Table of band gap and volume per atom for crystals that contain germanium

The table below covers 14 crystals that contain germanium. Its columns give the band gap and volume per atom. None of these values was measured. They come from MS2 calculations in VASP 6.6.1.

| crystal | band gap (eV) | volume per atom (Å³) |
|---|---|---|
| ScGeSbTe4 (Cmme) | 0.000 | 29.7 |
| TiGe (zinc blende) | 0.240 | 24.6 |
| Ba2HfGeO6 (P4/mmm) | 1.835 | 13.3 |
| TiGe3O8 (Immm) | 2.094 | 9.8 |
| SiGeO4 (Cmmm) | 3.389 | 8.6 |
| Ge5Sn3 (P3m1) | 0.000 | 27.2 |
| WGe2 (I4/mmm) | 0.000 | 14.8 |
| Ge5Sn2C (P3m1) | 0.000 | 22.5 |
| SiGe3O8 (Immm) | 2.499 | 9.1 |
| ZrSi2GeO8 (C2/m) | 3.417 | 9.4 |
| Si5GeSnC5 (R3) | 1.983 | 12.6 |
| CdGeSe2 (P4/mmm) | 0.000 | 22.1 |
| Cs2PtGe2 (P-3m1) | 0.346 | 45.0 |
| MoGe2 (I4/mmm) | 0.000 | 14.8 |

In most cases a larger volume per atom goes with a smaller band gap. Cs2PtGe2 and WGe2 break the pattern. Cs2PtGe2 has the larger volume per atom, at 45.0 Å³ against 14.8 Å³. Its band gap, 0.346 eV, is larger than the 0.000 eV of WGe2. The 4 crystals that contain silicon have a mean band gap of 2.822 eV. For the others the mean is 0.451 eV.